# Calculated formation energy and density for crystals of space group Pm that contain silicon

We calculated the formation energy and density of 12 crystals of space group Pm that contain silicon with PBE, using VASP 6.6.1. The table shows the results.

\begin{tabular}{lrr}
\hline
crystal & formation energy (eV/atom) & density (g/cm³) \\
\hline
CoPt7Si8 & -0.661 & 11.50 \\
TaNiIr2Si4 & -0.303 & 10.71 \\
Ni3PtSi2Pb2 & -0.233 & 10.53 \\
Pd2Ir2Si3Ge & -0.575 & 10.27 \\
PdPtRu2Si4 & -0.648 & 8.95 \\
Co3PtSi4 & -0.575 & 7.96 \\
CoPdSiGe & -0.368 & 7.81 \\
Ni2PdRuSi2Ge2 & -0.434 & 7.81 \\
HfTi3Si4 & -0.769 & 5.81 \\
SiGeSn4As8 & 0.154 & 4.70 \\
Si3Ge3Sn2 & 0.097 & 4.45 \\
Ti3VSi4 & -0.671 & 4.40 \\
\hline
\end{tabular}

The highest formation energy belongs to SiGeSn4As8, at 0.154 eV/atom, while HfTi3Si4 has the lowest, at -0.769 eV/atom. The formation energy does not follow the density in any clear way for these crystals. On average, the formation energy is -0.225 eV/atom for the 5 crystals that contain germanium and -0.551 eV/atom for the rest. The density is almost equal for Si3Ge3Sn2 and Ti3VSi4, at 4.45 g/cm³ and 4.40 g/cm³, while the formation energy differs clearly, at 0.097 eV/atom and -0.671 eV/atom.

The results say nothing about whether each crystal can be made. Some of them have been described only on paper.